All values below come from HSE06 calculations in the unnamed plane-wave code and give the distance to the site's neighbours and change in volume per atom of 12 point defects in crystals that contain germanium.

| crystal | crystal structure | defect | mean distance to neighbours (Å) | change in volume (%) |
|---|---|---|---|---|
| BaGeB2O6 | R-3 | 12.5% Al | 1.754 | 2.0 |
| BeCdGe2P4 | I-4 | Hg-doped, cell of 40 atoms | 2.496 | -0.1 |
| Ti6SiGe2 | P-62m | Sb-doped, cell of 54 atoms | 2.674 | 1.2 |
| Ge | diamond | 3.12% Li | 2.490 | 0.6 |
| Si6Ge3Sn | Imm2 | Ga-doped, cell of 30 atoms | 2.423 | 0.6 |
| K2Ge2Pb2O7 | P-3 | Ba-doped, cell of 39 atoms | 2.763 | -1.9 |
| CdGeAs2 | I-42d | In-doped, cell of 40 atoms | 2.668 | 1.0 |
| Ti10Si3Ge3 | P-62m | Ni-doped, cell of 32 atoms | 2.704 | -0.3 |
| IrGe4 | P3_121 | Sn-doped, cell of 30 atoms | 2.678 | 1.5 |
| ZnGeO3 | R3c | P-doped, cell of 40 atoms | 2.197 | 4.4 |
| GeN2 | Pa-3 | 12.5% F | 2.072 | 4.0 |
| Zr5Ge3 | P6_3/mcm | Ta-doped, cell of 32 atoms | 3.216 | -0.9 |

The change in volume per atom is largest for P-doped ZnGeO3, at 4.4 %, and smallest for Ba-doped K2Ge2Pb2O7, at -1.9 %. Across the table, distances to the site's neighbours and changes in volume per atom mostly move in opposite directions. Compare Sn-doped IrGe4 with Ge with 3.12% Li: the distance to the site's neighbours of Sn-doped IrGe4 is larger at 2.678 Å (against 2.490 Å), but its change in volume per atom of 1.5 % is larger than the 0.6 % of Ge with 3.12% Li.